## Calculated surface energy and density of states near the Fermi level for films with (110) faces that contain silicon

Calculations with PBEsol in VASP 6.6.1 gave the surface energy and density of states near the Fermi level of 13 films with (110) faces that contain silicon, which are collected in the table.

| crystal | crystal structure | film | surface energy (J/m²) | DOS within 0.2 eV of the Fermi level (states/eV per atom) |
|---|---|---|---|---|
| NbFeCoSi(110) | F-43m | 6.2 Å | 2.194 | 0.865 |
| CoNi3Si4(110) | Pmc2_1 | 8.5 Å | 2.347 | 0.444 |
| FeCo2Si(110) | Heusler | 3.9 Å | 2.304 | 0.813 |
| TiTaSi4(110) | C2/m | 10.2 Å | 1.928 | 0.497 |
| NiSi(110) | Pnma | 7.0 Å | 2.255 | 0.398 |
| CoSi2(110) | fluorite | 3.8 Å | 1.868 | 0.624 |
| CoNiSi4(110) | C2/m | 10.8 Å | 2.060 | 0.419 |
| NiMoSi(110) | half-Heusler | 9.8 Å | 1.986 | 1.184 |
| NbNiSi(110) | half-Heusler | 9.9 Å | 2.024 | 0.440 |
| NiPtSi2(110) | P4mm | 6.9 Å | 0.993 | 0.275 |
| W2MoSi6(110) | I4/mmm | 6.8 Å | 2.496 | 0.654 |
| Mn2CdSi(110) | P4/mmm | 7.7 Å | 1.491 | 0.740 |
| LaTiSi2(110) | Pmn2_1 | 10.1 Å | 1.167 | 0.775 |

Within this set, the density of states near the Fermi level gives no clear indication of the surface energy. The density of states near the Fermi level ranges from 0.275 states/eV per atom for NiPtSi2(110) to 1.184 states/eV per atom for NiMoSi(110).